### Sheets that contain chlorine compared by mean nearest-neighbour distance, energy above the bulk and layer spacing

For 18 sheets that contain chlorine, the mean nearest-neighbour distance, energy above the bulk and layer spacing below were calculated with SevenNet-l3i5+D3(BJ) in SevenNet.

```
crystal         form  mean nearest-neighbour distance (Å)  energy above the bulk (J/m²)  layer spacing (Å)
In2NCl      2 layers                                 2.21                           0.4               5.43
ZrHf3N4Cl4  2 layers                                 2.32                           0.3               9.19
ZrHfN2Cl2   2 layers                                 2.33                           0.3               9.19
ZrNCl       2 layers                                 2.35                           0.3               9.21
GaTeCl      3 layers                                 2.36                           0.2               7.34
CdGeCl6     2 layers                                 2.36                           0.2               5.73
Zr2BrN2Cl   2 layers                                 2.37                           0.3               9.47
Re3Se4Cl    2 layers                                 2.49                           0.4               8.03
MgCl2       2 layers                                 2.50                           0.2               5.71
Hf2PS2Cl    2 layers                                 2.52                           0.4               5.92
Mg2BrCl3    2 layers                                 2.54                           0.2               6.05
MgCdCl4     2 layers                                 2.54                           0.2               5.83
LiBiCl4     3 layers                                 2.63                           0.2               5.93
CdCl2       2 layers                                 2.66                           0.2               5.81
Bi2PICl2    2 layers                                 2.76                           0.3              10.84
InBiPCl     3 layers                                 2.83                           0.6               7.55
Cd2I3Cl     3 layers                                 2.88                           0.2               6.79
BiTeCl      2 layers                                 2.98                           0.3               6.28
```

The mean nearest-neighbour distance ranges from 2.21 Å for In2NCl to 2.98 Å for BiTeCl. Knowing the energy above the bulk of a crystal in this table says little about its mean nearest-neighbour distance.